**Calculated formation energy, density and band gap for crystals of space group C2 that contain tellurium**

We calculate the formation energy, density and band gap of 7 crystals of space group C2 that contain tellurium with PBEsol in VASP 6.6.1 and collect the values in the table below.

```json
[
  {"crystal": "Sc2ZnTe2Se2", "formation energy (eV/atom)": -0.92, "density (g/cm³)": 4.474, "band gap (eV)": 1.198},
  {"crystal": "Si3TeO8", "formation energy (eV/atom)": -2.37, "density (g/cm³)": 3.026, "band gap (eV)": 3.836},
  {"crystal": "Cd2Hg3Te4Se", "formation energy (eV/atom)": -0.26, "density (g/cm³)": 7.080, "band gap (eV)": 0.000},
  {"crystal": "AlInHgTe2S2", "formation energy (eV/atom)": -0.46, "density (g/cm³)": 5.488, "band gap (eV)": 0.728},
  {"crystal": "Cd2Cu3AgGe2Te8", "formation energy (eV/atom)": -0.12, "density (g/cm³)": 6.087, "band gap (eV)": 0.000},
  {"crystal": "Zn6Te2Se3S", "formation energy (eV/atom)": -0.58, "density (g/cm³)": 5.380, "band gap (eV)": 1.108},
  {"crystal": "Sc2GeTe2Se2", "formation energy (eV/atom)": -0.98, "density (g/cm³)": 5.339, "band gap (eV)": 0.210}
]
```

Crystals with a higher formation energy mostly have a higher density as well. Sc2ZnTe2Se2 breaks the pattern relative to Sc2GeTe2Se2. Its formation energy is higher (−0.92 eV/atom against −0.98 eV/atom), and still its density is lower (4.474 g/cm³ against 5.339 g/cm³). The formation energy peaks at −0.12 eV/atom for Cd2Cu3AgGe2Te8 and bottoms out at −2.37 eV/atom for Si3TeO8.